**A comparison of surface energy relative to the bulk and H2, minimum direct gap and ionisation energy among films with (100) faces**

The table below lists the surface energy relative to the bulk and H2, minimum direct gap and ionisation energy of 7 films with (100) faces, all calculated with PBEsol in GPAW 26.7.0.

```
crystal        crystal structure              film  surface energy against bulk and H2 (J/m²)  minimum direct gap (eV)  ionisation energy (eV)
SiSn(100)                   Imm2   8.4 Å, H-capped                                        0.2                    1.035                   4.533
Si3GeSn2(100)               Imm2   6.1 Å, H-capped                                        0.2                    1.030                   4.615
SiGe(100)                   Pmma   9.8 Å, H-capped                                        0.3                    1.026                   4.498
SiGe2(100)                  C2/m  17.8 Å, H-capped                                        0.3                    0.763                   4.320
SiGeSn(100)                 Imm2   8.3 Å, H-capped                                        0.3                    0.698                   4.428
Si2Sn(100)                  Imma   8.1 Å, H-capped                                        0.1                    0.664                   4.493
SiGe3Sn2(100)               Imm2   8.3 Å, H-capped                                        0.3                    0.431                   4.388
```

Of the crystals listed, SiSn(100) has the largest minimum direct gap (1.035 eV), while the smallest minimum direct gap belongs to SiGe3Sn2(100) (0.431 eV). In these crystals, a higher ionisation energy generally goes along with a larger minimum direct gap. Comparing Si2Sn(100) with SiGe2(100) shows a departure from the tendency: Si2Sn(100) has the higher ionisation energy (4.493 eV versus 4.320 eV) but the smaller minimum direct gap (0.664 eV versus 0.763 eV). For SiGe(100) and Si2Sn(100), the ionisation energy takes almost the same value (4.498 eV and 4.493 eV), whereas the minimum direct gap clearly does not (1.026 eV and 0.664 eV).